Crystals that contain zirconium, calculated density and mean nearest-neighbour distance

Listed are 13 crystals that contain zirconium with their density and mean nearest-neighbour distance, as calculated with rev-vdW-DF2 in CP2K 2026.2. The mean atomic mass is derived from the formula rather than computed.

```
crystal            density (g/cm³)  mean nearest-neighbour distance (Å)  mean atomic mass (u)
ZrSnTe4 (P3m1)                 6.0                               2.9613                   120
ZrSiTe (P4/nmm)                6.1                               2.7984                    82
ZrHfTa2Si4 (Pmm2)              9.1                               2.7246                    93
ZrSeS (P-3m1)                  4.7                               2.6152                    67
ZrSnS4 (Imma)                  4.0                               2.5788                    56
ZrTiS4 (P-6m2)                 3.6                               2.5238                    45
ZrWS4 (P-6m2)                  5.6                               2.5010                    67
ZrHf4CN4 (Imm2)               12.3                               2.2538                    87
ZrWC2 (P-6m2)                 10.6                               2.2447                    75
ZrMoCN (P3m1)                  7.6                               2.2349                    53
ZrTiCN (R3m)                   6.2                               2.2070                    41
Zr2Ti2NbN5 (C2/m)              6.7                               2.1562                    44
ZrHfO4 (C2/c)                  8.3                               2.0502                    56
```

The mean nearest-neighbour distance is largest for ZrSnTe4, at 2.9613 Å, and smallest for ZrHfO4, at 2.0502 Å. The mean nearest-neighbour distance and the mean atomic mass largely follow each other: a larger mean nearest-neighbour distance usually comes with a higher mean atomic mass. An exception: the mean nearest-neighbour distance of ZrSeS is larger than that of ZrHf4CN4 (2.6152 Å against 2.2538 Å), whereas its mean atomic mass is lower (67 u against 87 u). With almost equal mean nearest-neighbour distance, 2.2538 Å for ZrHf4CN4 and 2.2349 Å for ZrMoCN, the two differ clearly in mean atomic mass: 87 u against 53 u.